For 15 crystals of space group R3m, the table gives the density, mean nearest-neighbour distance and density of states near the Fermi level that PBE+D3(BJ) calculations in VASP yield. The calculations do not produce the mean atomic mass. It follows from the formula.

<table>
<tr><th>crystal</th><th>density (g/cm³)</th><th>mean atomic mass (u)</th><th>mean nearest-neighbour distance (Å)</th><th>DOS within 0.2 eV of the Fermi level (states/eV per atom)</th></tr>
<tr><td>Hg2BiBr</td><td>7.73</td><td>172.5</td><td>2.891</td><td>0.2</td></tr>
<tr><td>Hg2PCl</td><td>6.82</td><td>116.9</td><td>2.554</td><td>0.2</td></tr>
<tr><td>TaAsBr</td><td>8.62</td><td>111.9</td><td>2.603</td><td>1.0</td></tr>
<tr><td>GaSbTe2Se</td><td>6.47</td><td>105.1</td><td>2.845</td><td>0.2</td></tr>
<tr><td>Zn2BiBr</td><td>5.72</td><td>104.9</td><td>2.677</td><td>0.2</td></tr>
<tr><td>InGeSbSe4</td><td>6.14</td><td>89.3</td><td>2.679</td><td>0.4</td></tr>
<tr><td>TiTeSe</td><td>5.93</td><td>84.8</td><td>2.626</td><td>0.5</td></tr>
<tr><td>AlBSb2</td><td>4.99</td><td>70.3</td><td>2.386</td><td>0.1</td></tr>
<tr><td>GaInAsN</td><td>5.94</td><td>68.4</td><td>2.141</td><td>0.1</td></tr>
<tr><td>TaMoS4</td><td>6.30</td><td>67.5</td><td>2.432</td><td>0.4</td></tr>
<tr><td>CdGeS3</td><td>4.72</td><td>56.2</td><td>2.495</td><td>0.4</td></tr>
<tr><td>CdGeN2</td><td>6.46</td><td>53.3</td><td>1.933</td><td>0.1</td></tr>
<tr><td>AlCuSeO</td><td>5.19</td><td>46.4</td><td>2.188</td><td>0.2</td></tr>
<tr><td>VS2</td><td>3.93</td><td>38.4</td><td>2.337</td><td>0.6</td></tr>
<tr><td>Al2B3PN4</td><td>3.25</td><td>17.3</td><td>1.697</td><td>0.1</td></tr>
</table>

The smallest mean nearest-neighbour distance belongs to Al2B3PN4 (1.697 Å), the largest mean nearest-neighbour distance to Hg2BiBr (2.891 Å). In most cases, a crystal with a larger mean nearest-neighbour distance also shows a higher mean atomic mass.

Compare InGeSbSe4 with Hg2PCl: the mean nearest-neighbour distance is 2.679 Å for InGeSbSe4 and 2.554 Å for Hg2PCl, while the mean atomic mass is 89.3 u and 116.9 u. So the crystal with the larger mean nearest-neighbour distance here has the lower mean atomic mass. Although the mean nearest-neighbour distance of Hg2BiBr (2.891 Å) almost equals that of GaSbTe2Se (2.845 Å), their mean atomic masses differ clearly: 172.5 u against 105.1 u.